# A table of ionisation energy, band gap, surface energy and electron affinity for films with (010) faces

Every value in the table below is a calculated one: VASP was used with r2SCAN to obtain the ionisation energy, band gap, surface energy and electron affinity of 11 films with (010) faces.

| crystal | crystal structure | film | ionisation energy (eV) | band gap (eV) | surface energy (J/m²) | electron affinity (eV) |
|---|---|---|---|---|---|---|
| Ge2SnN4(010) | P2_1/m | 4.8 Å | 6.084 | 0.32 | 2.05 | 5.768 |
| AlIn2Sb2As(010) | Imm2 | 6.6 Å | 4.963 | 0.52 | 0.54 | 4.439 |
| PbO2(010) | Pbcn | 8.9 Å | 7.609 | 0.56 | 1.05 | 7.045 |
| Ge6TeSe5(010) | Cm | 17.8 Å | 4.974 | 0.77 | 0.30 | 4.203 |
| LuScAlN3(010) | Imm2 | 9.0 Å | 3.639 | 1.02 | 1.08 | 2.619 |
| In3SbAsP(010) | Imm2 | 4.4 Å | 4.966 | 1.26 | 0.44 | 3.705 |
| AlInBSb3(010) | Cm | 4.2 Å | 5.097 | 1.39 | 0.44 | 3.705 |
| ZrHfSe4(010) | P2_1/m | 4.0 Å | 6.242 | 1.85 | 0.31 | 4.390 |
| Al4As3P(010) | Cm | 9.9 Å | 5.784 | 2.04 | 0.81 | 3.747 |
| ScAlIn2N4(010) | Cm | 3.4 Å | 4.870 | 2.06 | 1.39 | 2.815 |
| YNbO4(010) | Imm2 | 6.6 Å | 6.962 | 4.65 | 0.76 | 2.309 |

As a rule, though not without exceptions, the crystals whose band gap is larger have a smaller electron affinity. Al4As3P(010) and LuScAlN3(010) are an example that does not fit. Although the band gap of Al4As3P(010) is larger (2.04 eV, versus 1.02 eV for LuScAlN3(010)), its electron affinity is larger (3.747 eV, versus 2.619 eV).

We see a further exception when ZrHfSe4(010) is compared with In3SbAsP(010). Here ZrHfSe4(010) has the larger band gap, 1.85 eV against 1.26 eV for In3SbAsP(010). Its electron affinity, however, is larger: 4.390 eV for ZrHfSe4(010) and 3.705 eV for In3SbAsP(010). The electron affinity is largest for PbO2(010) (7.045 eV) and smallest for YNbO4(010) (2.309 eV).